The table below lists the Fermi velocities of 8 crystals that contain tantalum, as calculated with PBE in VASP. Prior to these calculations, each crystal structure was relaxed with PBEsol. The mean atomic mass is not a result of the calculations but follows directly from the chemical formula.

```
crystal           mean Fermi velocity (×10⁵ m/s)  mean atomic mass (u)
TiTa2 (P-3m1)                                3.1                 136.6
Ta2CoCu (P4/mmm)                             3.3                 121.1
TiTa (CsCl type)                             3.7                 114.4
TiTa (Cmmm)                                  3.7                 114.4
Ta2BP (R-3m)                                 4.5                 100.9
TaNbW2 (P2/m)                                5.8                 160.4
TaWMo2 (Heusler)                             7.3                 139.2
TaB2 (P6/mmm)                                8.9                  67.5
```

The highest Fermi velocity in the table is found for TaB2, at 8.9 ×10⁵ m/s, and the lowest Fermi velocity for TiTa2, at 3.1 ×10⁵ m/s. For the crystals listed here, the Fermi velocity cannot be predicted from the mean atomic mass in any clear way.